This table covers 9 point defects in crystals that contain molybdenum. Its columns give the gap between filled and empty levels and defect formation energy. The numbers come from PBE+D3(BJ) calculations run in GPAW.

| crystal | crystal structure | defect | gap between filled and empty levels (eV) | defect formation energy (eV) |
|---|---|---|---|---|
| WMoSe2S2 | Cm | W-on-Mo antisite (next to 5 S and 1 Se), cell of 24 atoms | 0.717 | 0.18 |
| WMo2S6 | Cm | S vacancy (site 5 of 6), cell of 26 atoms | 0.283 | 3.26 |
| Mo2SeS3 | P3m1 | S vacancy (site 3 of 3), cell of 23 atoms | 0.029 | 3.44 |
| Mo4TeSe7 | P3m1 | Mo vacancy (site 1 of 4), cell of 47 atoms | 0.000 | 3.78 |
| WMo3S8 | Pmm2 | W interstitial, cell of 25 atoms | 0.000 | 2.94 |
| MoSe2 | P6_3/mmc | H interstitial, cell of 25 atoms | 0.000 | 0.99 |
| W3MoSe8 | P-6m2 | W vacancy (site 1 of 2), cell of 35 atoms | 0.000 | 4.93 |
| Mo2Te2SeS | P3m1 | Cu interstitial, cell of 25 atoms | 0.000 | 1.31 |
| WMoTe2S2 | P3m1 | W-on-Mo antisite (next to 6 S), cell of 36 atoms | 0.000 | 0.14 |

The defect formation energy does not rise or fall in any clear way with the gap between filled and empty levels. For these crystals, the two seem unrelated.

Each defect is neutral. Any atom that is added or removed is exchanged with its pure element.